The table below gives mean nearest-neighbour distance and formation energy for 12 crystals that contain cobalt, all calculated with PET-OMat-S using UPET 0.3.1.

```
crystal              mean nearest-neighbour distance (Å)  formation energy (eV/atom)
CoNiSi2 (P4/mmm)                                  2.4138                      -0.352
LaZnCo2Ni2 (Ama2)                                 2.5333                      -0.180
CoNi3 (Cmmm)                                      2.4693                       0.008
CrCoB8 (P2/m)                                     1.7869                      -0.180
AlCo3Cu (P2/m)                                    2.4598                       0.023
FeCoPd2B2 (Fmm2)                                  2.2456                      -0.014
In2Co3Pd3Bi2 (Pmm2)                               2.5600                       0.066
Nb6CoRh (Pm-3)                                    2.6332                      -0.158
CoNi3Sn4 (R3)                                     2.6463                      -0.018
Co4Pd (Immm)                                      2.4438                       0.043
Co6Ru (Cmcm)                                      2.3656                       0.321
TiCo3 (I4/mmm)                                    2.5343                      -0.201
```

I looked for a link between mean nearest-neighbour distance and formation energy here and did not find a clear one. With almost equal mean nearest-neighbour distances, 2.4138 Å for CoNiSi2 and 2.4438 Å for Co4Pd, the two still differ clearly in formation energy: -0.352 eV/atom against 0.043 eV/atom.